The following values are calculated, not measured: minimum direct gap and effective hole mass for 8 crystals that contain sulfur, obtained with PBEsol in SIESTA 5.4.2. These values refer to structures relaxed beforehand with HSE06. The mean atomic mass requires no calculation beyond the formula itself.

```
crystal	structure	minimum direct gap (eV)	hole mass (mₑ)	mean atomic mass (u)
Zn4CdSe3S2	R3m	1.31	0.27	67.50
GaInCu2S4	I-42m	0.40	0.27	54.98
ScInS2	P6_3/mmc	1.38	0.29	55.97
ScAgSeS	R3m	1.55	0.30	65.96
Mg6Se5S	C2/m	2.02	0.36	47.73
MgZn2CdS4	I-42m	2.10	0.44	49.46
InAg2BS4	I-4	1.43	0.75	58.70
GaAg2BS4	I-4	1.89	0.81	53.06
```

The effective hole mass and the minimum direct gap broadly rise together. Crystals with a larger effective hole mass mostly also have a larger minimum direct gap. One departure from the trend: InAg2BS4 has a larger effective hole mass than Mg6Se5S (0.75 mₑ versus 0.36 mₑ), while its minimum direct gap is smaller (1.43 eV versus 2.02 eV).